Table of band gaps for crystals that contain chlorine

The table below gives calculated band gaps for 7 crystals that contain chlorine, obtained with PBE+D4 as implemented in the unnamed plane-wave code. The column giving mean atomic mass is obtained from each formula and is not an outcome of the calculations.

```
crystal                     mean atomic mass (u)  band gap (eV)
CsCl (CsCl type)                            84.2            5.2
NaCl (zinc blende)                          29.2            5.0
RbCl (rock salt)                            60.5            5.0
KCl (zinc blende)                           37.3            4.8
LiCl (CsCl type)                            21.2            4.5
CsPbCl3 (cubic perovskite)                  89.3            2.1
CuCl2 (C2/m)                                44.8            0.1
```

No consistent link between band gap and mean atomic mass is apparent in these data. Of the crystals listed, CuCl2 has the smallest band gap (0.1 eV) and CsCl the largest (5.2 eV).

As is usual for PBE+D4, the calculated band gaps here are likely to be smaller than measured values.